Calculated with r2SCAN in VASP 6.6.1: formation energy and lattice parameter c for 8 crystals of space group C222 that contain oxygen.

```
crystal    formation energy (eV/atom)  c (Å)
Hf3WO8                         −3.252  5.636
Ti2GeO6                        −2.698  6.195
HfTa2VO8                       −3.159  5.596
Ti2SnO6                        −2.611  6.402
ZrHfNb2O8                      −3.221  5.641
HfNb3O8                        −2.964  5.726
Zr2GeO6                        −2.855  6.557
Hf2GeO6                        −2.945  6.479
```

A larger lattice parameter c generally goes with a higher formation energy here, though not in every case. One exception: the lattice parameter c of Zr2GeO6 is larger than that of Ti2SnO6, 6.557 Å against 6.402 Å, yet its formation energy, −2.855 eV/atom, is lower than −2.611 eV/atom.

Crystals that contain germanium (3 of them) average 6.410 Å in lattice parameter c. The others average 5.800 Å. Zr2GeO6 has the largest lattice parameter c at 6.557 Å. HfTa2VO8 has the smallest lattice parameter c at 5.596 Å.